Films with (001) faces and their work function and density of states near the Fermi level

For 10 films with (001) faces we compute the work function and density of states near the Fermi level with PW91, using SIESTA, and collect the results in the table below. The geometries rest on PBE, with which we relax each crystal before the calculations reported here.

```
crystal,crystal structure,film,work function (eV),DOS within 0.2 eV of the Fermi level (states/eV per atom)
FeMo2(001),Fmmm,6.4 Å,4.64,1.010
NiSi(001),P2_13,11.3 Å,4.62,0.368
InTe(001),rock salt,9.4 Å,4.47,0.442
Ni3Sn2(001),Pnma,8.2 Å,4.44,0.764
AlPt(001),P2_13,9.8 Å,4.43,0.288
HfSi2(001),Cmcm,7.3 Å,4.15,0.372
Ti3Sn(001),Cmcm,9.5 Å,3.93,1.413
Fe2Co3(001),I4/mmm,7.1 Å,3.68,0.714
TiSiGe(001),C2/c,4.4 Å,3.64,0.714
Ti4NbN5(001),Immm,15.2 Å,2.81,0.436
```

- The density of states near the Fermi level does not follow the work function in any evident way here.
- FeMo2(001) and NiSi(001) have nearly the same work function, 4.64 eV and 4.62 eV, yet their density of states near the Fermi level differs clearly: 1.010 states/eV per atom against 0.368 states/eV per atom.
- If we separate the 3 crystals that contain titanium from the rest, their mean work function is 3.46 eV, against 4.35 eV for the remainder.